# The band gap, electron affinity and ionisation energy of films that contain indium

The following table gives calculated values for 10 films that contain indium: the band gap, electron affinity and ionisation energy, obtained with r2SCAN in the unnamed code. These calculations use structures that had already been relaxed with PBE.

| crystal | crystal structure | film | band gap (eV) | electron affinity (eV) | ionisation energy (eV) |
|---|---|---|---|---|---|
| GaInN2(11-20) | R3m | 8.5 Å | 0.83 | 4.60 | 5.43 |
| GaIn2As2N(100) | Imm2 | 5.9 Å | 0.91 | 4.18 | 5.10 |
| Ga2InSbAs2(11-20) | P3m1 | 10.7 Å | 0.96 | 4.05 | 5.01 |
| Ga2InAs3(010) | Imm2 | 12.5 Å | 1.00 | 4.17 | 5.16 |
| GaInAs2(11-20) | R3m | 8.4 Å | 1.25 | 3.96 | 5.20 |
| Ga3InN4(010) | Cm | 6.6 Å | 1.47 | 4.36 | 5.83 |
| Ga3InP4(11-20) | P3m1 | 7.9 Å | 1.99 | 3.73 | 5.72 |
| AlInO3(11-20) | R3m | 11.5 Å | 2.02 | 4.65 | 6.67 |
| AlGaIn3As3N2(010) | Cm | 3.9 Å | 2.08 | 3.57 | 5.66 |
| Al5InN6(10-10) | P31m | 9.6 Å | 2.83 | 3.43 | 6.26 |

Of the crystals in the table, AlInO3(11-20) has the highest ionisation energy (6.67 eV) and Ga2InSbAs2(11-20) has the lowest ionisation energy (5.01 eV). On the whole, the band gap and the ionisation energy rise together: where the band gap is larger, the ionisation energy is mostly higher too. Compare Ga2InSbAs2(11-20) with GaInN2(11-20): the band gap is larger for Ga2InSbAs2(11-20) (0.96 eV) than for GaInN2(11-20) (0.83 eV), while the ionisation energy of Ga2InSbAs2(11-20) (5.01 eV) is lower than that of GaInN2(11-20) (5.43 eV). This is an exception to the tendency. Among the crystals, 3 contain aluminium. Their mean ionisation energy is 6.20 eV, while the other crystals have a mean of 5.35 eV.